This table presents the longitudinal speed of sound, elastic constant C11 and minimum optical phonon frequency of 14 crystals of space group Pm-3n. The values were computed with PBEsol using Quantum ESPRESSO.

| crystal | longitudinal speed of sound (km/s) | C11 (GPa) | min. optical phonon at Γ (cm⁻¹) |
|---|---|---|---|
| V3Sn | 5.005 | 217.70 | 92.2 |
| Ti3Sb | 5.115 | 223.75 | 97.4 |
| Ti3Cu | 6.091 | 238.59 | 132.3 |
| Ti3Hg | 5.262 | 259.71 | 93.5 |
| V3Sb | 6.260 | 342.46 | 110.2 |
| V3Au | 5.465 | 379.10 | 85.9 |
| Ta3Au | 4.255 | 422.61 | 77.8 |
| TiMo3 | 6.008 | 426.03 | 122.3 |
| V3Pt | 5.965 | 432.84 | 92.9 |
| V3Rh | 6.944 | 438.80 | 154.6 |
| V3Co | 7.337 | 444.02 | 169.2 |
| V3Ir | 6.329 | 483.98 | 136.0 |
| Cr3Si | 8.466 | 520.99 | 218.7 |
| W3Si | 5.528 | 569.49 | 109.1 |

Among the crystals in the table, Cr3Si has the highest longitudinal speed of sound, at 8.466 km/s, while Ta3Au has the lowest, at 4.255 km/s. A higher minimum optical phonon frequency is usually accompanied by a higher longitudinal speed of sound in this table. An exception is Ti3Sb compared with V3Au. Its minimum optical phonon frequency is higher: 97.4 cm⁻¹ versus 85.9 cm⁻¹. Its longitudinal speed of sound is lower: 5.115 km/s versus 5.465 km/s. Along the series V3Co 7.337 km/s, V3Rh 6.944 km/s, V3Ir 6.329 km/s, which differ only in one element from the same group, the longitudinal speed of sound becomes smaller at each step.